For 8 silicon-doped crystals, the table gives change in volume per atom and gap between filled and empty levels as calculated with r2SCAN in the unnamed plane-wave code.

```
crystal      crystal structure                      defect  change in volume (%)  gap between filled and empty levels (eV)
InN                  rock salt  Si-doped, cell of 32 atoms                 4.996                                      0.00
In3P2N                    P3m1  Si-doped, cell of 24 atoms                 4.275                                      0.00
ZnS                        R3m  Si-doped, cell of 40 atoms                 0.598                                      0.00
CsAgC2                P4_2/mmc  Si-doped, cell of 32 atoms                 0.342                                      1.85
GaInAsP             I2_12_12_1  Si-doped, cell of 32 atoms                -0.174                                      0.00
CdGeP2                   I-42d  Si-doped, cell of 40 atoms                -0.549                                      1.35
Zn2Sn2Sb3As                 C2  Si-doped, cell of 32 atoms                -1.750                                      0.20
HfSn3O8                   C222  Si-doped, cell of 48 atoms                -2.466                                      2.78
```

The change in volume per atom and the gap between filled and empty levels tend to move in opposite directions: a crystal whose change in volume per atom is larger usually has a smaller gap between filled and empty levels. Compare Si-doped CsAgC2 with Si-doped Zn2Sn2Sb3As: Si-doped CsAgC2 has the larger change in volume per atom, 0.342 % against -1.750 %, and still its gap between filled and empty levels (1.85 eV) is larger than that of Si-doped Zn2Sn2Sb3As (0.20 eV). On average, the gap between filled and empty levels is 0.00 eV for the 3 crystals that contain indium and 1.24 eV for the others.